The table lists density, density of states near the Fermi level and volume per atom for 11 crystals of two elements. All values were calculated with AM05 in Quantum ESPRESSO.

| crystal | structure | density (g/cm³) | DOS within 0.2 eV of the Fermi level (states/eV per atom) | volume per atom (Å³) |
|---|---|---|---|---|
| Zr3Al | Cu3Au type | 6.140 | 0.692 | 20.33 |
| Li3Si | Cu3Au type | 1.348 | 0.517 | 15.06 |
| AlCo | CsCl type | 6.367 | 0.407 | 11.20 |
| ZnGa3 | Cu3Au type | 6.891 | 0.327 | 16.54 |
| YZn5 | P6/mmm | 7.171 | 0.312 | 16.05 |
| WN | P6_3/mmc | 16.473 | 0.306 | 9.97 |
| LiAg | CsCl type | 6.310 | 0.295 | 15.11 |
| Ag3Au | Cu3Au type | 12.966 | 0.262 | 16.67 |
| ScSb | rock salt | 5.666 | 0.185 | 24.43 |
| TiC | P6_3/mmc | 4.207 | 0.133 | 11.82 |
| CdO | rock salt | 8.135 | 0.050 | 13.11 |

No clear link between the density and the density of states near the Fermi level is seen here. The highest density is found for WN, with 16.473 g/cm³. The lowest is found for Li3Si, with 1.348 g/cm³.